**Density, transverse speed of sound and Young's modulus for crystals of space group P3m1**

Covered here: 16 crystals of space group P3m1, each with its density, transverse speed of sound and Young's modulus as calculated by MACE-MPA-0 in MACE.

| crystal | density (g/cm³) | transverse speed of sound (km/s) | Young's modulus (GPa) |
|---|---|---|---|
| Mg2ZnCdAgAu | 7.81 | 1.330 | 38.46 |
| ZrNbSi | 6.04 | 1.742 | 51.80 |
| HfNbWC3 | 11.99 | 3.782 | 439.36 |
| RuMoSiC | 8.26 | 3.199 | 224.07 |
| Ta2NbVC2 | 11.05 | 3.162 | 290.35 |
| CuAgIrRu | 13.25 | 2.197 | 170.46 |
| Mg2Cd2SeS3 | 3.61 | 2.094 | 42.92 |
| TaCrWC | 13.40 | 2.284 | 188.54 |
| AlWMoC | 10.07 | 3.088 | 250.64 |
| CoNiCu3Pt | 11.15 | 2.392 | 169.71 |
| LiInSe2 | 4.27 | 1.672 | 31.55 |
| TaSi5C6 | 4.86 | 4.998 | 300.07 |
| Pb6Te2Se3S | 7.79 | 1.656 | 54.81 |
| CeYO3 | 6.27 | 2.367 | 95.95 |
| NiPdPt | 14.00 | 2.244 | 189.19 |
| ReWMoO9 | 5.97 | 3.611 | 201.20 |

At 4.998 km/s, the transverse speed of sound of TaSi5C6 is the highest listed. Mg2ZnCdAgAu sits at the other end with 1.330 km/s. Across the table, Young's modulus mostly increases along with transverse speed of sound, so a higher transverse speed of sound tends to mean a higher Young's modulus. CoNiCu3Pt and NiPdPt run against this tendency: CoNiCu3Pt has the higher transverse speed of sound of the two (2.392 km/s against 2.244 km/s), yet its Young's modulus is lower (169.71 GPa against 189.19 GPa). Splitting the table, the 6 crystals that contain carbon average 3.419 km/s in transverse speed of sound, while the others average 2.131 km/s.